Calculated lattice parameter a, formation energy and band gap for 10 crystals of space group R3 that contain oxygen follow. Method: LDA, program: unnamed code.

| crystal | a (Å) | formation energy (eV/atom) | band gap (eV) |
|---|---|---|---|
| Al3GaO6 | 4.7845 | -3.1118 | 5.1 |
| YAl3O6 | 4.9794 | -3.4783 | 5.2 |
| AlGa2InO6 | 5.0162 | -2.3859 | 2.9 |
| AlFe2BiO6 | 5.0547 | -1.8414 | 0.0 |
| ScAlGaInO6 | 5.1140 | -2.8045 | 3.3 |
| GaFe2BiO6 | 5.1284 | -1.5576 | 0.0 |
| Sc2AlInO6 | 5.1617 | -3.2278 | 3.7 |
| Sc3GaO6 | 5.1874 | -3.4397 | 4.3 |
| GaIn3O6 | 5.3358 | -1.9223 | 1.5 |
| YSc3O6 | 5.3765 | -3.8847 | 4.3 |

A larger band gap generally goes with a lower formation energy, though not in every case. The tendency does not hold for Al3GaO6 and Sc3GaO6. Despite a larger band gap (5.1 eV against 4.3 eV), Al3GaO6 has a higher formation energy, -3.1118 eV/atom against -3.4397 eV/atom.

Band gaps calculated with LDA usually fall short of measured band gaps. These calculations do not show whether every one of these crystals can be made. Some exist only on paper.